The following table gives the substitution energy and distance to the site's neighbours for 12 antimony-doped crystals. Every entry is the result of a PET-OMat-S calculation performed with UPET 0.3.1.

```
crystal    crystal structure                      defect  substitution energy (eV)  mean distance to neighbours (Å)
Se                    P3_121  Sb-doped, cell of 27 atoms                      -0.1                             2.69
PbSe2                 I4/mcm  Sb-doped, cell of 24 atoms                       0.8                             2.61
Si9Ge5                   R3m  Sb-doped, cell of 42 atoms                       0.8                             2.61
Be2SiGeP4                I-4  Sb-doped, cell of 32 atoms                       1.4                             2.45
MoSi2                 P6_222  Sb-doped, cell of 27 atoms                       2.6                             2.73
Ge3N4                  I-43d  Sb-doped, cell of 28 atoms                       2.6                             2.00
MgSe                wurtzite  Sb-doped, cell of 48 atoms                       3.0                             2.72
BeF2                  P6_222  Sb-doped, cell of 27 atoms                       5.3                             2.22
Si3Ge3N8                P31c  Sb-doped, cell of 28 atoms                       5.8                             1.99
SiO2                P4_12_12  Sb-doped, cell of 24 atoms                       6.0                             1.99
Y2Si2O7                 C2/m  Sb-doped, cell of 33 atoms                       6.3                             1.98
Mg2SiO4                P-3m1  Sb-doped, cell of 42 atoms                       6.3                             2.01
```

Of the crystals in the table, Sb-doped MoSi2 has the largest distance to the site's neighbours, 2.73 Å, and Sb-doped Y2Si2O7 the smallest, 1.98 Å. Looking down the table, I see that the crystals with a larger distance to the site's neighbours mostly show a lower substitution energy.

I note an exception in Sb-doped MoSi2 and Sb-doped PbSe2. Although Sb-doped MoSi2 has a larger distance to the site's neighbours (2.73 Å) than Sb-doped PbSe2 (2.61 Å), its substitution energy of 2.6 eV is higher than the 0.8 eV found for Sb-doped PbSe2. I have separated the 3 crystals that contain oxygen from the rest. Their mean distance to the site's neighbours is 1.99 Å, against 2.45 Å for the others. Sb-doped Ge3N4 and Sb-doped Mg2SiO4 have nearly the same distance to the site's neighbours, 2.00 Å and 2.01 Å, but clearly different substitution energies: 2.6 eV and 6.3 eV.